# Crystals of space group Cm that contain tin: density and Poisson's ratio

The table holds the density and Poisson's ratio of 6 crystals of space group Cm that contain tin. All values are my own calculations with PBE, run in VASP 6.6.1.

```
crystal,density (g/cm³),Poisson's ratio
Si10GeSn,2.998,0.215
ZrSnPb2O6,8.121,0.287
SnPb2SeS2,6.806,0.260
Ge2Sn2Te3Se,5.938,0.246
Si5SnC6,4.043,0.175
GeSnS2,4.550,0.245
```

In this set the Poisson's ratio is lowest for Si5SnC6 (0.175) and highest for ZrSnPb2O6 (0.287). Where the Poisson's ratio is higher, the density tends to be higher too, with some exceptions. Compare Si10GeSn with Si5SnC6: the first has the higher Poisson's ratio (0.215 against 0.175) and still the lower density (2.998 g/cm³ against 4.043 g/cm³).